**Maximum atomic spin moment and formation energy of crystals that contain niobium**

For 12 crystals that contain niobium, the table gives the maximum atomic spin moment and formation energy as calculated with PBEsol using GPAW. Mean atomic masses come from the chemical formulas, not from the calculations.

```
crystal             max. spin moment of an atom (μB)  formation energy (eV/atom)  mean atomic mass (u)
Ti2Nb2CoRu3 (Fmmm)                              1.38                      −0.389                  80.5
NbVSe4 (P2_1/c)                                 1.27                      −0.659                  76.6
HfNb2MnP2 (Pmn2_1)                              1.81                      −0.818                  80.2
NbFeO4 (I-4m2)                                  3.66                      −2.091                  35.5
Nb2VMoO6 (R3)                                   1.49                      −2.199                  42.9
Nb2CoO6 (P4_2/mnm)                              2.49                      −2.271                  37.9
NbVO4 (Pmma)                                    1.48                      −2.441                  34.6
NbV3O8 (Immm)                                   1.30                      −2.473                  31.1
TiNbV2O8 (Immm)                                 1.26                      −2.631                  30.9
TiTa2NbO8 (P-1)                                 0.00                      −2.767                  52.6
Hf2TiNbO8 (Cm)                                  0.27                      −3.118                  52.1
Hf2TiNbO8 (P2)                                  0.37                      −3.148                  52.1
```

A higher formation energy mostly goes with a larger maximum atomic spin moment. Ti2Nb2CoRu3 has a higher formation energy than Nb2CoO6 (−0.389 eV/atom against −2.271 eV/atom). Its maximum atomic spin moment, at 1.38 μB, is nevertheless smaller than the 2.49 μB of Nb2CoO6. A further exception: NbVSe4 has a higher formation energy than Nb2VMoO6 (−0.659 eV/atom against −2.199 eV/atom), while the maximum atomic spin moment of NbVSe4 (1.27 μB) is smaller than that of Nb2VMoO6 (1.49 μB).